Below are net spin moment per atom, elastic constant C13, elastic constant C11 and degree of spin polarisation near the Fermi level of 8 crystals of two elements. None of the values is measured. They were computed in VASP with PBE.

```
crystal  structure  net moment per atom (μB)  C13 (GPa)  C11 (GPa)  degree of spin polarisation (%)
NiMo        P4/mmm                       0.0     192.57        425                             11.9
Ni2Pd       I4/mmm                       0.5     158.68        276                             77.0
Ni2Pd    CdI2 type                       0.5     113.02        295                             77.2
NiPd       WC type                       0.6     130.12        237                             83.6
CoAg        P4/nmm                       0.9     106.14        171                             56.4
FeNi2       I4/mmm                       1.3     149.27        342                             58.7
FeAg        P4/mmm                       1.4      99.53        209                             70.5
MnO       wurtzite                       2.5      97.77        153                             87.5
```

Sorting by elastic constant C11 roughly sorts by elastic constant C13 too. The crystals with a higher elastic constant C11 mostly show a higher elastic constant C13. Not every pair fits. For Ni2Pd (CdI2 type), the elastic constant C11 is 295 GPa, higher than the 276 GPa of Ni2Pd (I4/mmm). Its elastic constant C13 of 113.02 GPa is lower than the 158.68 GPa of Ni2Pd (I4/mmm).